**Calculated maximum shift of a host atom and gap between filled and empty levels of point defects in crystals that contain magnesium**

For 10 point defects in crystals that contain magnesium we calculated the maximum shift of a host atom and gap between filled and empty levels with PBEsol in VASP 6.6.1, and the results are in the table below.

```
crystal	crystal structure	defect	max. shift of a host atom (Å)	gap between filled and empty levels (eV)
MgCdSe2	I-42d	Cd-on-Mg antisite, cell of 32 atoms	0.060	1.36
Cs2Mg2I3Br3	P-6m2	Cs vacancy (site 1 of 2), cell of 29 atoms	0.136	0.00
MgZnO2	Pm	Zn vacancy (site 2 of 3), cell of 23 atoms	0.230	0.00
NaMgBO3	C2/c	Mg-on-Na antisite, cell of 36 atoms	0.312	0.00
MgGa3InCdO8	R3m	Ga vacancy, cell of 27 atoms	0.348	0.00
MgZnHg3Te5	Imm2	Hg vacancy (site 1 of 3), cell of 29 atoms	0.384	0.00
MgZnGe2O6	R3	Zn interstitial, cell of 41 atoms	0.387	1.01
MgZnCd4S6	P3m1	S vacancy (site 2 of 6), cell of 35 atoms	0.656	1.58
MgZn3O4	Pm	O interstitial, cell of 33 atoms	0.772	1.43
Mg3CdS4	R3m	S interstitial, −1.5% biaxial strain in the (111) plane, cell of 33 atoms	1.035	2.17
```

There is a rough trend that the gap between filled and empty levels is larger where the maximum shift of a host atom is larger. The trend breaks for the Ga vacancy in MgGa3InCdO8 and the Cd-on-Mg antisite in MgCdSe2. The Ga vacancy in MgGa3InCdO8 has a maximum shift of a host atom of 0.348 Å and the Cd-on-Mg antisite in MgCdSe2 one of 0.060 Å, yet the gap between filled and empty levels is 0.00 eV for the Ga vacancy in MgGa3InCdO8 and 1.36 eV for the Cd-on-Mg antisite in MgCdSe2, so smaller for the Ga vacancy in MgGa3InCdO8.